**Crystals of space group P4/mmm that contain oxygen: elastic constant C13 and density**

This table gives elastic constant C13 and density for 14 crystals of space group P4/mmm that contain oxygen. They were computed in the unnamed code at the PBE level.

| crystal | C13 (GPa) | density (g/cm³) |
|---|---|---|
| K2IrMoO6 | 71.5 | 6.3 |
| BaLaNi2O6 | 113.3 | 6.9 |
| Ba2ZrHfO6 | 78.9 | 7.1 |
| Ba2TiPbO6 | 68.1 | 7.1 |
| CaHfAl2O6 | 109.8 | 6.1 |
| SrHfAl2O6 | 106.5 | 6.7 |
| LaTi2AuO6 | 142.1 | 7.3 |
| BaNb2PbO6 | 111.2 | 7.5 |
| TiSnPb2O6 | 104.5 | 8.5 |
| CaSn2PbO6 | 82.5 | 7.0 |
| KScTi2O6 | 103.1 | 4.0 |
| KScNb2O6 | 88.3 | 4.7 |
| NaLaTi2O6 | 121.0 | 4.9 |
| WMoO6 | 44.8 | 5.6 |

No clear connection between the elastic constant C13 and the density appears in these data.